## Point defects in crystals that contain yttrium: defect formation energy and gap between filled and empty levels

This table gives the defect formation energy and gap between filled and empty levels of 6 point defects in crystals that contain yttrium as calculated with PBE in SIESTA 5.4.2.

```
crystal,crystal structure,defect,defect formation energy (eV),gap between filled and empty levels (eV)
YScGaN3,P3m1,"Y-on-Ga antisite, cell of 24 atoms",-2.600,0.469
Y9Sc2InN12,C2/m,"Sc-on-Y antisite (site 3 of 4), cell of 24 atoms",-0.149,0.473
Y3Sc2AlN6,P3m1,"Y-on-Sc antisite (site 2 of 2), cell of 36 atoms",0.648,0.143
YTaO4,P2/c,"Y-on-Ta antisite, cell of 24 atoms",4.007,0.054
YSc6InN8,Cmmm,"N vacancy (next to 1 In and 5 Sc), cell of 31 atoms",3.139,0.000
YN,rock salt,"Cu interstitial, cell of 33 atoms",4.575,0.000
```

The gap between filled and empty levels and the defect formation energy move mostly in opposite directions: a larger gap between filled and empty levels usually goes with a lower defect formation energy. Compare the Sc-on-Y antisite in Y9Sc2InN12 with the Y-on-Ga antisite in YScGaN3: although the Sc-on-Y antisite in Y9Sc2InN12 has the larger gap between filled and empty levels, 0.473 eV as opposed to 0.469 eV, its defect formation energy (-0.149 eV) is higher than that of the Y-on-Ga antisite in YScGaN3 (-2.600 eV). The defect energies are given for neutral defects, with atoms exchanged with the pure elements.